# Band gaps for a set of crystals that contain zirconium

For 9 crystals that contain zirconium, the band gaps were calculated with AM05, using Quantum ESPRESSO 7.5, and are collected in the table that follows. The structures on which these results rest had been relaxed with r2SCAN beforehand. Unlike the other columns, the mean atomic mass is not calculated but obtained from the formula of each crystal.

\begin{tabular}{lrrr}
\hline
crystal & structure & mean atomic mass (u) & band gap (eV) \\
\hline
ZrPt & CsCl type & 143.2 & 0.00 \\
ZrHf2TiO2 & C2/m & 88.0 & 0.00 \\
Zr2TeC & P6\_3/mmc & 80.5 & 0.00 \\
ZrSnTeS3 & P2 & 72.3 & 1.16 \\
ZrNb2Pb3O9 & P4/mmm & 69.5 & 0.00 \\
ZrHf2TiO8 & C222 & 52.0 & 3.04 \\
Ba2ZrTiO6 & Pmm2 & 51.0 & 2.40 \\
Mg2ZrHfO6 & Fm-3m & 41.4 & 0.81 \\
ZrO2 & Pca2\_1 & 41.1 & 3.83 \\
\hline
\end{tabular}

The mean atomic mass and the band gap tend to move in opposite directions: where the mean atomic mass is higher, the band gap is mostly smaller. One exception is ZrHf2TiO8. Its mean atomic mass of 52.0 u exceeds the 41.4 u of Mg2ZrHfO6, while its band gap, at 3.04 eV, is larger than that of Mg2ZrHfO6, at 0.81 eV.